### Crystals of space group P4mm: calculated maximum zone-centre phonon frequency without LO shift, formation energy, minimum direct gap and minimum optical phonon frequency

We calculated the maximum zone-centre phonon frequency without LO shift, formation energy, minimum direct gap and minimum optical phonon frequency for 14 crystals of space group P4mm and collected the results in the table below. The method was PBE, and the program was the unnamed code.

| crystal | max. phonon at Γ, no LO shift (cm⁻¹) | formation energy (eV/atom) | minimum direct gap (eV) | min. optical phonon at Γ (cm⁻¹) |
|---|---|---|---|---|
| Ba2TiSnO6 | 699 | −2.6402 | 2.83 | 85 |
| Ba2HfTiO6 | 731 | −3.2122 | 2.53 | 84 |
| La2SbClF2 | 267 | −2.6781 | 0.24 | 47 |
| HfTiPb2O6 | 745 | −2.4031 | 2.85 | 44 |
| La2BiClF2 | 258 | −2.5940 | 0.23 | 40 |
| Cs2Rb2BrCl3 | 129 | −1.9057 | 4.61 | 28 |
| HfTi2Pb3O9 | 848 | −2.3606 | 2.86 | 28 |
| Pb2BrClF2 | 267 | −1.7588 | 3.02 | 26 |
| Ti2SnPb3O9 | 854 | −1.9880 | 2.39 | 25 |
| TiSnPb2O6 | 728 | −1.8296 | 2.07 | 22 |
| In2Ag2IBr2Cl | 140 | −0.5233 | 1.77 | 12 |
| HfTi2Sn3O9 | 878 | −2.3222 | 2.02 | −42 |
| Ba2SrTi3O9 | 790 | −3.1135 | 2.42 | −104 |
| Ba3HfTi2O9 | 714 | −3.1586 | 2.09 | −267 |

In this set of crystals, the maximum zone-centre phonon frequency without LO shift told us little about the minimum optical phonon frequency. We saw no clear pattern between them. We compared TiSnPb2O6 and Ba3HfTi2O9, which had nearly the same maximum zone-centre phonon frequency without LO shift: 728 cm⁻¹ and 714 cm⁻¹. Their minimum optical phonon frequency came out clearly different, at 22 cm⁻¹ and −267 cm⁻¹.

We listed imaginary frequencies as negative numbers in this table. Wherever one appeared, the structure was not stable in the form we had computed.